**Transverse speed of sound, longitudinal speed of sound, density and Young's modulus for crystals that contain carbon**

This table lists transverse speed of sound, longitudinal speed of sound, density and Young's modulus for 12 crystals that contain carbon. All values were calculated with PBEsol in VASP 6.6.1.

```json
[
  {"crystal": "HgCN2", "structure": "R-3m", "transverse speed of sound (km/s)": 1.28, "longitudinal speed of sound (km/s)": 3.8, "density (g/cm³)": 7.2, "Young's modulus (GPa)": 33.6},
  {"crystal": "KC", "structure": "I4_1/acd", "transverse speed of sound (km/s)": 2.28, "longitudinal speed of sound (km/s)": 4.4, "density (g/cm³)": 1.7, "Young's modulus (GPa)": 22.7},
  {"crystal": "BaCdC2O6", "structure": "R-3m", "transverse speed of sound (km/s)": 2.21, "longitudinal speed of sound (km/s)": 4.8, "density (g/cm³)": 4.5, "Young's modulus (GPa)": 60.5},
  {"crystal": "MgCd2C3N6", "structure": "C2/m", "transverse speed of sound (km/s)": 2.53, "longitudinal speed of sound (km/s)": 5.7, "density (g/cm³)": 4.1, "Young's modulus (GPa)": 72.9},
  {"crystal": "ScCN2F", "structure": "Cmcm", "transverse speed of sound (km/s)": 3.66, "longitudinal speed of sound (km/s)": 6.3, "density (g/cm³)": 3.3, "Young's modulus (GPa)": 112.0},
  {"crystal": "WMoC", "structure": "I-4m2", "transverse speed of sound (km/s)": 3.78, "longitudinal speed of sound (km/s)": 6.6, "density (g/cm³)": 13.3, "Young's modulus (GPa)": 475.8},
  {"crystal": "TaWC2", "structure": "P4/mmm", "transverse speed of sound (km/s)": 3.77, "longitudinal speed of sound (km/s)": 6.6, "density (g/cm³)": 15.2, "Young's modulus (GPa)": 543.0},
  {"crystal": "Sc3C2Br", "structure": "P-3m1", "transverse speed of sound (km/s)": 4.07, "longitudinal speed of sound (km/s)": 6.9, "density (g/cm³)": 4.3, "Young's modulus (GPa)": 175.2},
  {"crystal": "Hf2TiC3", "structure": "P-3m1", "transverse speed of sound (km/s)": 4.18, "longitudinal speed of sound (km/s)": 6.9, "density (g/cm³)": 10.6, "Young's modulus (GPa)": 449.5},
  {"crystal": "Zn3SiGe2C3S3", "structure": "P31m", "transverse speed of sound (km/s)": 4.04, "longitudinal speed of sound (km/s)": 6.9, "density (g/cm³)": 4.8, "Young's modulus (GPa)": 193.1},
  {"crystal": "HfSi2C3", "structure": "Cmc2_1", "transverse speed of sound (km/s)": 3.74, "longitudinal speed of sound (km/s)": 7.1, "density (g/cm³)": 6.4, "Young's modulus (GPa)": 233.5},
  {"crystal": "TaMoC2", "structure": "P-6m2", "transverse speed of sound (km/s)": 4.05, "longitudinal speed of sound (km/s)": 7.1, "density (g/cm³)": 11.6, "Young's modulus (GPa)": 481.7}
]
```

A higher density tends to go with a higher Young's modulus. HgCN2 and Sc3C2Br are one exception to this. The density of HgCN2 is higher (7.2 g/cm³ against 4.3 g/cm³). Its Young's modulus is lower (33.6 GPa against 175.2 GPa). The density ranges from 1.7 g/cm³ for KC to 15.2 g/cm³ for TaWC2.